# Distance to the site's neighbours, change in volume per atom and density of states near the Fermi level of point defects in crystals that contain nitrogen

For 13 point defects in crystals that contain nitrogen, the table gives the distance to the site's neighbours, change in volume per atom and density of states near the Fermi level as calculated with r2SCAN in the unnamed plane-wave code.

```json
[
  {"crystal": "Zr4HfTiN6", "crystal structure": "Cm", "defect": "S-doped, cell of 36 atoms", "mean distance to neighbours (Å)": 2.445, "change in volume (%)": 2.91, "DOS within 0.4 eV of the Fermi level (states/eV per atom)": 0.3},
  {"crystal": "Ta3Mo3N4", "crystal structure": "P4mm", "defect": "25% O", "mean distance to neighbours (Å)": 2.223, "change in volume (%)": 0.35, "DOS within 0.4 eV of the Fermi level (states/eV per atom)": 0.3},
  {"crystal": "YSc4N5", "crystal structure": "I4/mmm", "defect": "Hf-doped, cell of 50 atoms", "mean distance to neighbours (Å)": 2.222, "change in volume (%)": -1.36, "DOS within 0.4 eV of the Fermi level (states/eV per atom)": 0.1},
  {"crystal": "Hf3CN2", "crystal structure": "Immm", "defect": "P-doped, cell of 30 atoms", "mean distance to neighbours (Å)": 2.433, "change in volume (%)": 2.91, "DOS within 0.4 eV of the Fermi level (states/eV per atom)": 0.3},
  {"crystal": "Ta3Nb5N8", "crystal structure": "Pm", "defect": "10% Pb", "mean distance to neighbours (Å)": 2.434, "change in volume (%)": 2.86, "DOS within 0.4 eV of the Fermi level (states/eV per atom)": 0.2},
  {"crystal": "Nb2Cr2CN", "crystal structure": "P4mm", "defect": "F-doped, cell of 24 atoms", "mean distance to neighbours (Å)": 2.295, "change in volume (%)": 1.32, "DOS within 0.4 eV of the Fermi level (states/eV per atom)": 0.5},
  {"crystal": "MoN", "crystal structure": "P6_3/mmc", "defect": "6.25% W", "mean distance to neighbours (Å)": 2.119, "change in volume (%)": 0.13, "DOS within 0.4 eV of the Fermi level (states/eV per atom)": 0.4},
  {"crystal": "B7P2N5", "crystal structure": "R3m", "defect": "25% Te", "mean distance to neighbours (Å)": 2.637, "change in volume (%)": 7.04, "DOS within 0.4 eV of the Fermi level (states/eV per atom)": 0.1},
  {"crystal": "Al5GaAs3N3", "crystal structure": "P3m1", "defect": "Se-doped, cell of 48 atoms", "mean distance to neighbours (Å)": 2.473, "change in volume (%)": 0.44, "DOS within 0.4 eV of the Fermi level (states/eV per atom)": 0.1},
  {"crystal": "Y8C3N", "crystal structure": "R-3m", "defect": "3.12% Hf", "mean distance to neighbours (Å)": 2.208, "change in volume (%)": -1.03, "DOS within 0.4 eV of the Fermi level (states/eV per atom)": 0.7},
  {"crystal": "Zr7HfN8", "crystal structure": "C2/m", "defect": "Bi-doped, cell of 32 atoms", "mean distance to neighbours (Å)": 2.404, "change in volume (%)": 2.28, "DOS within 0.4 eV of the Fermi level (states/eV per atom)": 0.3},
  {"crystal": "ZrTiN2", "crystal structure": "R-3m", "defect": "12.5% Hf", "mean distance to neighbours (Å)": 2.203, "change in volume (%)": 1.39, "DOS within 0.4 eV of the Fermi level (states/eV per atom)": 0.4},
  {"crystal": "Zr2Hf2TiN5", "crystal structure": "R3m", "defect": "Sn-doped, cell of 40 atoms", "mean distance to neighbours (Å)": 2.232, "change in volume (%)": 0.87, "DOS within 0.4 eV of the Fermi level (states/eV per atom)": 0.3}
]
```

On the whole, the change in volume per atom is larger where the distance to the site's neighbours is larger. Against this tendency, Se-doped Al5GaAs3N3 has a larger distance to the site's neighbours than Bi-doped Zr7HfN8 (2.473 Å against 2.404 Å) and still a smaller change in volume per atom (0.44 % against 2.28 %).